This table gives bulk modulus and Poisson's ratio for 14 crystals that contain molybdenum, all values calculated with PET-OMat-S in UPET.

```
crystal        structure  bulk modulus (GPa)  Poisson's ratio
CrW2MoN4              Cm               341.1             0.24
TiMoN2          P6_3/mmc               304.5             0.23
TaW14Mo            I-42m               275.9             0.30
HfMoN2              P3m1               272.0             0.27
CrMo3N2             C2/m               261.3             0.30
NbPt2Mo5           P-4m2               239.1             0.36
CoMo3             P4/mmm               229.9             0.36
IrMoSi      half-Heusler               223.3             0.37
TiNiWMo            F-43m               196.7             0.36
Nb3MoO8             Cmmm               194.6             0.32
W2MoSi4Ge2          Fmm2               193.2             0.20
TaAlMoC           P6_3mc               177.2             0.26
Ti2GaMo           P4/mmm               135.0             0.31
TaNb2MoAs8            Pm               116.0             0.22
```

No consistent connection between bulk modulus and Poisson's ratio appears in the table. Of the crystals listed, CrW2MoN4 has the highest bulk modulus (341.1 GPa) and TaNb2MoAs8 the lowest bulk modulus (116.0 GPa).